What follows is a table of 10 nitrogen-doped crystals that contain oxygen. The distance to the site's neighbours, gap between filled and empty levels and substitution energy given for each were calculated in VASP with PBEsol.

| crystal | crystal structure | defect | mean distance to neighbours (Å) | gap between filled and empty levels (eV) | substitution energy (eV) |
|---|---|---|---|---|---|
| Al2SiO5 | Pnma | N-doped, cell of 32 atoms | 1.71 | 1.074 | 5.16 |
| Ca3SiO5 | R3m | N-doped, cell of 27 atoms | 1.73 | 0.000 | 5.53 |
| TiO2 | Pnma | N-doped, cell of 24 atoms | 1.88 | 0.433 | 5.28 |
| Zn3CdO4 | P3m1 | N-doped, cell of 32 atoms | 1.95 | 0.000 | 4.36 |
| AlGaO3 | R3 | N-doped, cell of 40 atoms | 2.01 | 0.947 | 5.04 |
| MgZnO2 | Pm | N-doped, cell of 32 atoms | 2.02 | 0.273 | 5.60 |
| Al2O3 | R3m | N-doped, cell of 35 atoms | 2.03 | 0.414 | 5.67 |
| GeSn3O8 | Immm | N-doped, cell of 24 atoms | 2.06 | 0.609 | 4.40 |
| Zr2HfGeO8 | I-4 | N-doped, cell of 24 atoms | 2.15 | 0.975 | 5.32 |
| La2O3 | C2/m | N-doped, −1% biaxial strain in the (11-20) plane, cell of 30 atoms | 2.72 | 0.290 | 5.35 |

The distance to the site's neighbours spans a range from 1.71 Å for N-doped Al2SiO5 up to 2.72 Å for N-doped La2O3. For the crystals at hand, the distance to the site's neighbours does not follow the substitution energy in any recognisable way. The defects are neutral, and their energies are for atoms exchanged with the pure elements.